Table of minimum direct gaps, crystals of two elements

We calculated minimum direct gaps for 10 crystals of two elements. The runs used SCAN in GPAW. Results are in the table. The input structures had already been relaxed using rev-vdW-DF2. Mean atomic mass is included for reference. It is derived from the formula alone.

\begin{tabular}{lrr}
\hline
crystal & minimum direct gap (eV) & mean atomic mass (u) \\
\hline
SiC (wurtzite) & 4.4 & 20.05 \\
PbCl2 (P6\_3mc) & 3.4 & 92.70 \\
PbBr2 (P6\_3mc) & 2.8 & 122.34 \\
PbI2 (P6\_3mc) & 2.5 & 153.67 \\
SnO (P4/nmm) & 2.3 & 67.35 \\
WS2 (R3m) & 1.9 & 82.65 \\
WS2 (P6\_3/mmc) & 1.8 & 82.65 \\
MoS2 (P6\_3/mmc) & 1.7 & 53.36 \\
PbSe (Cmcm) & 1.0 & 143.09 \\
PtS2 (CdI2 type) & 1.0 & 86.40 \\
\hline
\end{tabular}

Moving down the group in PbCl2 3.4 eV, PbBr2 2.8 eV, PbI2 2.5 eV, the minimum direct gap decreases every time. No clear link between the minimum direct gap and the mean atomic mass appears in these results. Mean minimum direct gap: 1.6 eV for the 4 crystals that contain sulfur, 2.7 eV for the rest.